Crystals that contain scandium: band gaps

We calculated the band gaps of 7 crystals that contain scandium. The method was PW91, and the program was FLEUR MaX-R8.1. The crystal structures were relaxed beforehand with LDA. The column for mean atomic mass needs no calculation. The formula of each crystal determines it. Some of these crystals exist only on paper. Calculations of this kind do not show whether all of them can be made.

```
crystal           band gap (eV)  mean atomic mass (u)
Sc7AlN8 (Cmmm)            0.000                 28.36
Sc3Al2N5 (Immm)           0.512                 25.89
YScAlN3 (Imm2)            0.544                 33.81
YScInN3 (Imm2)            1.205                 48.45
YScGaN3 (Imm2)            0.951                 40.93
Sc3AlInN5 (Imm2)          0.855                 34.67
Sc3In2N5 (Immm)           1.018                 43.45
```

Of all crystals listed, YScInN3 has the largest band gap (1.205 eV). Sc7AlN8 has the smallest band gap (0.000 eV). There is a tendency for mean atomic mass and band gap to move in the same direction. Crystals with a higher mean atomic mass mostly show a larger band gap. An example against the trend is Sc7AlN8. Its mean atomic mass of 28.36 u exceeds the 25.89 u of Sc3Al2N5. Its band gap of 0.000 eV is nonetheless smaller than that of Sc3Al2N5, which is 0.512 eV. The mean band gap is 0.478 eV for the 4 crystals that contain aluminium. It is 1.058 eV for all other crystals listed. For YScAlN3 0.544 eV, YScGaN3 0.951 eV, YScInN3 1.205 eV, the band gap increases monotonically. The only change along the series is one element descending its group.